### Crystals that contain bismuth: Young's modulus and formation energy

We consider here 16 crystals that contain bismuth, whose Young's modulus and formation energy were computed with PBE in VASP and are listed in the table that follows. The mean atomic mass is not a result of the calculations but follows directly from the chemical formula.

```
crystal,Young's modulus (GPa),formation energy (eV/atom),mean atomic mass (u)
BiSb (NiAs type),44,0.09,165
AlGaBiP (Pmm2),74,-0.13,84
Ga3BiP2 (I-4m2),79,-0.17,80
Mg6BiSbAs2 (Fmm2),41,-0.41,63
Cs2Mg2BiSb (P4mm),26,-0.53,108
Li3Bi (P6_3/mmc),49,-0.54,57
LaBi3 (Cu3Au type),29,-0.56,191
Sr6BiPN2 (Fm-3m),90,-0.82,79
La4BiSb (I4mm),70,-0.83,148
KBiO2 (R-3m),94,-1.31,70
GaInBi2O6 (P-6m2),115,-1.39,70
TaCd2BiO6 (R-3),160,-1.71,71
TaPb2BiO6 (R-3),112,-1.76,90
K2TaBiO6 (Fm-3m),230,-1.87,56
Ba2TaBiO6 (C2/m),122,-2.54,76
Sc2AlBiO6 (R3),170,-2.72,42
```

On the whole, crystals with a higher formation energy have a lower Young's modulus, though the tendency is not without exceptions. Compare AlGaBiP with LaBi3: the formation energy is higher for AlGaBiP (−0.13 eV/atom, against −0.56 eV/atom), whereas the Young's modulus is higher (74 GPa, against 29 GPa). The 7 crystals that contain oxygen have a mean Young's modulus of 143 GPa, the remainder one of 56 GPa. The Young's modulus is highest for K2TaBiO6, with 230 GPa, and lowest for Cs2Mg2BiSb, with 26 GPa.

It should be borne in mind that such calculations say nothing about whether every one of these crystals can be synthesised. Some are purely hypothetical.